This table collects calculated values for 12 films that contain oxygen. The properties shown are minimum direct gap, surface energy and electron affinity, and every value comes from PBEsol calculations in the unnamed code.

\begin{tabular}{lrrrrr}
\hline
crystal & crystal structure & film & minimum direct gap (eV) & surface energy (J/m²) & electron affinity (eV) \\
\hline
CdSnO3(11-20) & R-3 & 8.2 Å & 1.2 & 1.2 & 5.65 \\
Al2Ga2GeO8(001) & C2/m & 15.2 Å & 1.5 & 1.5 & 5.29 \\
HfSiO4(010) & Cmmm & 13.0 Å & 1.5 & 1.3 & 5.72 \\
Zn2SiO4(010) & Pbam & 9.4 Å & 2.1 & 1.0 & 3.61 \\
TiO2(100) & P2\_1/c & 4.7 Å & 2.6 & 1.1 & 5.23 \\
NbBiO4(110) & Cmc2\_1 & 11.3 Å & 2.8 & 0.5 & 3.71 \\
MgO(10-10) & P6\_3/mmc & 18.1 Å & 3.1 & 1.2 & 2.14 \\
PaYO4(110) & I4\_1/amd & 3.8 Å & 3.1 & 1.1 & 2.34 \\
ZrO2(100) & P2\_1/c & 10.1 Å & 3.5 & 1.6 & 3.81 \\
SrHfO3(100) & Pnma & 11.6 Å & 3.7 & 1.3 & 2.15 \\
SrSO3(010) & P2\_1/m & 13.1 Å & 3.8 & 0.6 & 2.02 \\
BeO(110) & P4\_2/mnm & 8.2 Å & 5.4 & 1.6 & 1.76 \\
\hline
\end{tabular}

In this table, the minimum direct gap and the surface energy do not seem to be related in any clear way.